Each row of the table is one of 10 crystals of space group Imm2 that contain oxygen, and the columns give the mean nearest-neighbour distance, density and band gap. These values were obtained by calculation with r2SCAN in the unnamed plane-wave code.

```
crystal    mean nearest-neighbour distance (Å)  density (g/cm³)  band gap (eV)
Nb2CO                                     2.24              7.9            0.2
HfNbSnO6                                  2.16              8.4            0.0
KYCuO3                                    2.06              5.0            0.0
ZnCd2O3                                   2.04              6.4            0.2
KCuSbO3                                   2.04              5.4            0.0
LuYGa2O6                                  2.01              7.6            4.6
Zn2CdO3                                   2.00              6.2            0.6
Hf2GeSnO8                                 1.97              8.0            2.7
Zn2CdWO6                                  1.93              5.8            1.7
Ge2N2O                                    1.79              4.6            3.2
```

A crystal with a larger mean nearest-neighbour distance will, more often than not, have a smaller band gap. Not every pair follows this rule. LuYGa2O6 has a larger mean nearest-neighbour distance than Zn2CdWO6 (2.01 Å against 1.93 Å), yet its band gap is larger: 4.6 eV against 1.7 eV. For LuYGa2O6, the mean nearest-neighbour distance is 2.01 Å and the band gap is 4.6 eV. For Zn2CdO3, the mean nearest-neighbour distance is 2.00 Å, close to that of LuYGa2O6, but the band gap is 0.6 eV.